Below are the transverse speed of sound and Young's modulus of 19 crystals that contain germanium. None of these numbers comes from experiment. They were all calculated in UPET 0.3.1 at the PET-MAD-S 1.6 level.

| crystal | structure | transverse speed of sound (km/s) | Young's modulus (GPa) |
|---|---|---|---|
| TlAgGeF6 | F-43m | 1.38 | 29.2 |
| Ge7Pb3 | Cm | 1.86 | 60.0 |
| Cu2GeTe3 | Imm2 | 1.94 | 59.3 |
| Cu12SiGeSn2 | Fmm2 | 2.22 | 116.2 |
| VRuGe | P-6m2 | 2.29 | 129.4 |
| Zn2GeSnAs4 | I-4 | 2.58 | 89.9 |
| V3GeTe5Se | Fmm2 | 2.61 | 126.8 |
| Ge3TeS2 | P-3m1 | 2.73 | 94.0 |
| MoGeS4 | Imma | 2.91 | 86.1 |
| Li2La2Si2Ge | Cmc2_1 | 2.93 | 98.3 |
| Ti2Ta2Si3Ge | Pm | 3.04 | 192.1 |
| SiGe | I-4m2 | 3.49 | 118.2 |
| ZrTiSiGe | Pm | 3.68 | 199.5 |
| W3Si5Ge | Cm | 4.02 | 391.0 |
| VMoGe4 | Cmmm | 4.04 | 311.0 |
| Mg8SiGe3 | Pm-3m | 4.05 | 109.8 |
| VW2Si4Ge2 | Fmmm | 4.13 | 364.2 |
| Mg4SiGe | P4/mmm | 4.31 | 112.2 |
| SrGeO3 | cubic perovskite | 4.71 | 334.3 |

- A rough rule holds in this set. A higher transverse speed of sound tends to come with a higher Young's modulus. Treat it as a tendency only.
- Here is a case that breaks the rule. MoGeS4 has a transverse speed of sound of 2.91 km/s, Cu12SiGeSn2 one of 2.22 km/s. So the transverse speed of sound is higher for MoGeS4. Its Young's modulus is 86.1 GPa, though, and that is lower than 116.2 GPa for Cu12SiGeSn2.
- Which crystal has the highest transverse speed of sound? It is SrGeO3, at 4.71 km/s. The lowest belongs to TlAgGeF6, at 1.38 km/s.
- Look at the 9 crystals that contain silicon. On average their transverse speed of sound is 3.54 km/s. For all the others it is 2.71 km/s.
- Look at one pair: W3Si5Ge and Mg8SiGe3. The transverse speed of sound hardly differs (4.02 km/s, 4.05 km/s). The Young's modulus differs a good deal (391.0 GPa, 109.8 GPa).